The table below holds calculated values of lattice parameter a and density for 6 crystals with the fcc structure. All of them come from RPBE runs in Quantum ESPRESSO 7.5.

| crystal | a (Å) | density (g/cm³) |
|---|---|---|
| Al | 4.0595 | 2.68 |
| Cu | 3.6719 | 8.53 |
| Co | 3.5557 | 8.71 |
| Ag | 4.2095 | 9.61 |
| Ru | 3.8259 | 11.99 |
| Ir | 3.8861 | 21.75 |

The density ranges from 2.68 g/cm³ for Al to 21.75 g/cm³ for Ir. Sorting by the lattice parameter a leaves the density without any clear pattern.